## Volume per atom, maximum zone-centre phonon frequency without LO shift and minimum optical phonon frequency for crystals that contain nitrogen

The data set covers 8 crystals that contain nitrogen. For each crystal it gives volume per atom, maximum zone-centre phonon frequency without LO shift and minimum optical phonon frequency, calculated with PET-OMat-S using UPET.

| crystal | structure | volume per atom (Å³) | max. phonon at Γ, no LO shift (cm⁻¹) | min. optical phonon at Γ (cm⁻¹) |
|---|---|---|---|---|
| HfRuN2 | P3m1 | 11.845 | 601.3 | -90.57 |
| Y2ScN3 | Immm | 13.693 | 513.0 | -66.68 |
| HfVRuN3 | P3m1 | 10.200 | 545.0 | -64.99 |
| ZrV6N7 | R-3 | 9.365 | 667.1 | 51.97 |
| Al4Sb3N | P-43m | 23.534 | 451.6 | 80.76 |
| Ti2SiCN2 | P3m1 | 9.265 | 748.5 | 86.92 |
| Mg2Mn2N | P4/mmm | 14.173 | 500.1 | 100.34 |
| YScN2 | R-3m | 13.122 | 587.4 | 116.09 |

Where the maximum zone-centre phonon frequency without LO shift is higher, the volume per atom is usually smaller. Compare HfRuN2 with HfVRuN3. The maximum zone-centre phonon frequency without LO shift of HfRuN2, 601.3 cm⁻¹, is higher than the 545.0 cm⁻¹ of HfVRuN3. The volume per atom of HfRuN2, 11.845 Å³, is larger than the 10.200 Å³ of HfVRuN3. This goes against the tendency. The volume per atom ranges from 9.265 Å³ for Ti2SiCN2 to 23.534 Å³ for Al4Sb3N. A negative value in the phonon table stands for an imaginary frequency. An imaginary frequency means the structure is not stable in this form.